**Films that contain copper: minimum direct gap, electron affinity and ionisation energy**

Here we compare 14 films that contain copper by their minimum direct gap, electron affinity and ionisation energy. Every value comes from an LDA calculation in CP2K 2026.2. We take the structures as relaxed with PBEsol and do not relax them again.

| crystal | crystal structure | film | minimum direct gap (eV) | electron affinity (eV) | ionisation energy (eV) |
|---|---|---|---|---|---|
| La2YCu3O6(110) | C2/m | 7.2 Å | 2.409 | 2.0 | 4.371 |
| ScAlCu2O4(010) | C2/m | 4.5 Å | 1.794 | 2.9 | 4.706 |
| InCuTe2(110) | I-42d | 8.7 Å | 0.769 | 4.1 | 4.861 |
| CuH(11-20) | wurtzite | 4.2 Å | 0.821 | 4.2 | 5.004 |
| ScIn2Cu3O6(010) | C2/m | 9.8 Å | 0.623 | 4.2 | 4.807 |
| InCu3O2(0001) | R-3m | 13.0 Å | 0.306 | 4.3 | 4.655 |
| Cu2BrCl(010) | Pmc2_1 | 13.2 Å | 0.987 | 4.4 | 5.382 |
| GaCuSeS(010) | Cc | 15.4 Å | 0.820 | 4.4 | 5.253 |
| InCuSe2(110) | I-42d | 8.2 Å | 0.644 | 4.5 | 5.187 |
| Cu2O(111) | Pn-3m | 9.8 Å | 0.543 | 4.7 | 5.267 |
| InCuO2(11-20) | P6_3/mmc | 5.0 Å | 0.277 | 4.7 | 4.998 |
| AlInCu2O4(10-10) | P-3m1 | 5.3 Å | 1.211 | 4.8 | 5.413 |
| Cu2GeSe3(010) | Cc | 11.8 Å | 0.255 | 4.8 | 4.982 |
| GaInCu2O4(11-20) | P-3m1 | 6.3 Å | 0.482 | 4.8 | 5.283 |

Where the ionisation energy is higher, the electron affinity tends to be larger too. With an ionisation energy of 5.382 eV, Cu2BrCl(010) outranks Cu2GeSe3(010) at 4.982 eV. Its electron affinity, however, comes out smaller: 4.4 eV for Cu2BrCl(010) against 4.8 eV for Cu2GeSe3(010).